The table lists the density, formation energy and band gap of 13 crystals of space group P-4m2. All values were calculated with r2SCAN+rVV10 in the unnamed plane-wave code.

```json
[
  {"crystal": "MgZnO2", "density (g/cm³)": 4.3, "formation energy (eV/atom)": -2.2640, "band gap (eV)": 2.5},
  {"crystal": "Cs3TlSn2Cl12", "density (g/cm³)": 4.0, "formation energy (eV/atom)": -1.7379, "band gap (eV)": 3.0},
  {"crystal": "CsTl3Sn2Cl12", "density (g/cm³)": 4.7, "formation energy (eV/atom)": -1.4504, "band gap (eV)": 2.9},
  {"crystal": "MgMnS2", "density (g/cm³)": 2.7, "formation energy (eV/atom)": -1.4368, "band gap (eV)": 2.9},
  {"crystal": "ZnCdO2", "density (g/cm³)": 6.4, "formation energy (eV/atom)": -1.3964, "band gap (eV)": 0.3},
  {"crystal": "MgHgI4", "density (g/cm³)": 5.0, "formation energy (eV/atom)": -1.0089, "band gap (eV)": 2.1},
  {"crystal": "ZrTiCo2As2", "density (g/cm³)": 7.4, "formation energy (eV/atom)": -0.8821, "band gap (eV)": 1.2},
  {"crystal": "MgCdTe2", "density (g/cm³)": 4.8, "formation energy (eV/atom)": -0.7671, "band gap (eV)": 2.0},
  {"crystal": "ZnHgI4", "density (g/cm³)": 5.6, "formation energy (eV/atom)": -0.7635, "band gap (eV)": 2.0},
  {"crystal": "SiSnS4", "density (g/cm³)": 3.3, "formation energy (eV/atom)": -0.5761, "band gap (eV)": 1.7},
  {"crystal": "CuHgI4", "density (g/cm³)": 5.9, "formation energy (eV/atom)": -0.4825, "band gap (eV)": 0.0},
  {"crystal": "ZrTiCo2Bi2", "density (g/cm³)": 10.0, "formation energy (eV/atom)": -0.3614, "band gap (eV)": 1.0},
  {"crystal": "Nb6CoRh", "density (g/cm³)": 9.1, "formation energy (eV/atom)": -0.1627, "band gap (eV)": 0.0}
]
```

In this table, the formation energy tends to be lower where the band gap is larger. ZnHgI4 and ZnCdO2 do not fit the tendency. The band gap is 2.0 eV for ZnHgI4 and 0.3 eV for ZnCdO2. The formation energy is -0.7635 eV/atom for ZnHgI4 and -1.3964 eV/atom for ZnCdO2, so the formation energy of ZnHgI4 is higher.

Split the table into the 3 crystals that contain cobalt and the rest. The mean formation energy is -0.4687 eV/atom for the first group and -1.1884 eV/atom for the second. Of all entries, Nb6CoRh shows the highest formation energy (-0.1627 eV/atom). The lowest formation energy belongs to MgZnO2 (-2.2640 eV/atom).